# Computed mean nearest-neighbour distance, minimum optical phonon frequency and bulk modulus of crystals that contain nickel

We calculate the mean nearest-neighbour distance, minimum optical phonon frequency and bulk modulus of 12 crystals that contain nickel with PBE, using CP2K, and collect the results in the table below.

```
crystal	structure	mean nearest-neighbour distance (Å)	min. optical phonon at Γ (cm⁻¹)	bulk modulus (GPa)
NiPtSiGe	P4mm	2.484	78	148.1
AlNi2W	Heusler	2.558	148	212.9
Al2NiCu	P4/mmm	2.528	144	137.1
YNiBi	half-Heusler	2.821	146	80.0
NiPtSi	I-4m2	2.404	200	187.0
NiPtSi	half-Heusler	2.433	199	186.9
NiRuGe2	P2_1	2.453	103	148.3
TaNiSi	half-Heusler	2.452	231	187.7
HfNiGe2	Pmc2_1	2.518	54	108.8
NiPdGe2	Pmn2_1	2.451	82	121.8
CoNi2Sn6	I4/mmm	2.729	58	78.8
NiPdSi4	R-3m	2.390	72	132.9
```

Sorting by bulk modulus, we find that the minimum optical phonon frequency mostly rises along with it. A case that does not fit is the comparison of NiPtSiGe (bulk modulus 148.1 GPa, minimum optical phonon frequency 78 cm⁻¹) with YNiBi (bulk modulus 80.0 GPa, minimum optical phonon frequency 146 cm⁻¹), where the higher bulk modulus is accompanied by a lower minimum optical phonon frequency.

YNiBi and CoNi2Sn6 have nearly the same bulk modulus (80.0 GPa and 78.8 GPa), but clearly different values of the minimum optical phonon frequency (146 cm⁻¹ and 58 cm⁻¹). Grouping the 4 crystals that contain germanium gives a mean minimum optical phonon frequency of 79 cm⁻¹. Outside this group the mean is 150 cm⁻¹.